# Calculated bulk modulus and mean nearest-neighbour distance for crystals that contain strontium

Below are 7 crystals that contain strontium with their bulk modulus and mean nearest-neighbour distance. All values were calculated in Quantum ESPRESSO 7.5 at the PBEsol level.

```
crystal             bulk modulus (GPa)  mean nearest-neighbour distance (Å)
BaNaSrClO6 (F-43m)                99.4                                 1.97
SrZn5 (P6/mmm)                    68.8                                 2.69
SrSi2 (P4_332)                    62.4                                 2.66
SrPb3S4 (Pm-3m)                   58.9                                 2.96
Sr4S3O (Pm-3m)                    57.6                                 2.91
SrGa4 (Fmmm)                      56.9                                 2.71
Sr3SeS2 (P-3m1)                   50.5                                 3.01
```

Of all entries, Sr3SeS2 shows the largest mean nearest-neighbour distance (3.01 Å) and BaNaSrClO6 the smallest (1.97 Å). The bulk modulus broadly runs against the mean nearest-neighbour distance: a larger mean nearest-neighbour distance usually comes with a lower bulk modulus. The trend fails for SrPb3S4 and SrGa4. Although the mean nearest-neighbour distance of SrPb3S4 is larger (2.96 Å, against 2.71 Å), its bulk modulus is higher, at 58.9 GPa against 56.9 GPa.